Using WC as implemented in FLEUR, we computed the minimum direct gaps of 16 crystals of three elements, and the table shows them side by side. All geometries had first been relaxed with PBE+D3(BJ), a different method from the one used here. Unlike the other columns, the mean atomic mass comes straight from the formula rather than from the calculations.

| crystal | mean atomic mass (u) | minimum direct gap (eV) |
|---|---|---|
| Ti2CO2 (I-4m2) | 27.95 | 0.84 |
| ZnSnO2 (P4mm) | 54.02 | 1.80 |
| Ga2SeS (P-3m1) | 62.62 | 1.03 |
| ZrSeS (P3m1) | 67.42 | 1.16 |
| BiClO (P4/nmm) | 86.81 | 2.86 |
| Ga2SeS (P6_3mc) | 62.62 | 1.08 |
| InAuCl4 (C2/m) | 75.60 | 0.83 |
| WSeS (P6_3mc) | 98.29 | 1.71 |
| As2Te2Se (R3m) | 96.80 | 0.18 |
| LiSbO2 (P3m1) | 40.17 | 1.68 |
| WSeS (P-3m1) | 98.29 | 1.71 |
| HfPtS4 (P2/m) | 83.64 | 0.84 |
| WSeS (R3m) | 98.29 | 1.81 |
| BiIO (P4/nmm) | 117.29 | 1.77 |
| In4Se3S (P3m1) | 91.03 | 0.40 |
| SnSeS (P-3m1) | 76.58 | 1.05 |

The largest minimum direct gap in the table belongs to BiClO, at 2.86 eV, and the smallest minimum direct gap to As2Te2Se, at 0.18 eV. No clear link between minimum direct gap and mean atomic mass emerges from these rows. Averaged over the 5 crystals that contain oxygen, the minimum direct gap comes to 1.79 eV. For the others it is 1.07 eV. Compare ZnSnO2 and WSeS (R3m): nearly equal in minimum direct gap (1.80 eV and 1.81 eV), they differ clearly in mean atomic mass (54.02 u and 98.29 u).